# Computed net spin moments per atom for crystals that contain cobalt

Here are the calculated net spin moments per atom of 8 crystals that contain cobalt. Method: r2SCAN, run in VASP. Before the calculations, the structures were relaxed with PBE+U. The column with mean atomic mass needs no calculation. The formula fixes it.

```
crystal,structure,net moment per atom (μB),mean atomic mass (u)
SrCo2Sn2O8,P1,0.6,44
Na3Li3CoO4,P6_3mc,0.3,19
Sr4VCoO8,Pmmn,0.2,42
Li3Cr3CoO8,C2/m,0.1,24
CoRhO3,Cmcm,0.0,42
NaNbCoO4,P4_322,0.0,34
CoPO4,Pnma,0.0,26
AlCo2F9,C2,0.0,26
```

We see no clear link between the net spin moment per atom and the mean atomic mass here.

Whether every crystal here can be made is not clear from these calculations. Some are hypothetical.